# Table of longitudinal speed of sound, elastic constant C12 and estimated Vickers hardness for crystals that contain arsenic

This table collects the longitudinal speed of sound, elastic constant C12 and estimated Vickers hardness of 7 crystals that contain arsenic. The values come from SevenNet-0 calculations carried out in SevenNet 0.13.0.

| crystal | structure | longitudinal speed of sound (km/s) | C12 (GPa) | estimated Vickers hardness (GPa) |
|---|---|---|---|---|
| Al7Sb2As2P3 | R3m | 5.5 | 49 | 4 |
| Al5AsP4 | I-4m2 | 7.0 | 50 | 5 |
| Ga2AsP | R3m | 4.8 | 47 | 4 |
| GaIn2As3 | P3m1 | 3.7 | 34 | 3 |
| InAs | zinc blende | 3.4 | 31 | 2 |
| AlGaInAs3 | P3m1 | 4.2 | 38 | 3 |
| Al2Ga5Sb4As3 | R3m | 3.9 | 34 | 3 |

The elastic constant C12 and the longitudinal speed of sound broadly increase together across the table. No crystal in the table exceeds the longitudinal speed of sound of Al5AsP4, which is 7.0 km/s. None falls below that of InAs, which is 3.4 km/s. Averaged over the 3 crystals that contain phosphorus, the longitudinal speed of sound is 5.8 km/s. The remaining crystals average 3.8 km/s.